Computed transverse speed of sound, minimum direct gap and elastic constant C11 for crystals that contain sulfur

Below are the transverse speed of sound, minimum direct gap and elastic constant C11 of 9 crystals that contain sulfur. All values were calculated with optB88-vdW in SIESTA 5.4.2.

| crystal | transverse speed of sound (km/s) | minimum direct gap (eV) | C11 (GPa) |
|---|---|---|---|
| HfSO (P2_13) | 2.71 | 3.45 | 225.1 |
| Mg3Se2S (I-4m2) | 2.52 | 2.83 | 79.1 |
| Mg5TeSe2S2 (I-4m2) | 2.31 | 2.18 | 74.4 |
| Mg4Se3S (Pm-3m) | 3.51 | 2.06 | 125.5 |
| CdS (wurtzite) | 1.84 | 1.14 | 79.9 |
| CdS (zinc blende) | 1.86 | 1.07 | 69.3 |
| Pb4Se3S (Pm-3m) | 1.92 | 0.51 | 125.1 |
| CdHgS2 (P3m1) | 1.49 | 0.26 | 73.2 |
| Ge2SeS (R-3m) | 3.00 | 0.23 | 109.3 |

For transverse speed of sound, the extremes were Mg4Se3S at 3.51 km/s and CdHgS2 at 1.49 km/s. A higher transverse speed of sound tended to go with a higher elastic constant C11. One exception was Mg3Se2S: its transverse speed of sound was higher than that of Pb4Se3S (2.52 km/s against 1.92 km/s), yet its elastic constant C11 was lower (79.1 GPa against 125.1 GPa). The tendency also failed for Mg5TeSe2S2 and CdS (wurtzite). Here Mg5TeSe2S2 was the crystal with the higher transverse speed of sound, 2.31 km/s compared with 1.84 km/s, and still its elastic constant C11 was lower than that of CdS (wurtzite): 74.4 GPa against 79.9 GPa. The mean transverse speed of sound was 1.73 km/s for the 3 crystals that contain cadmium, against 2.66 km/s for the rest.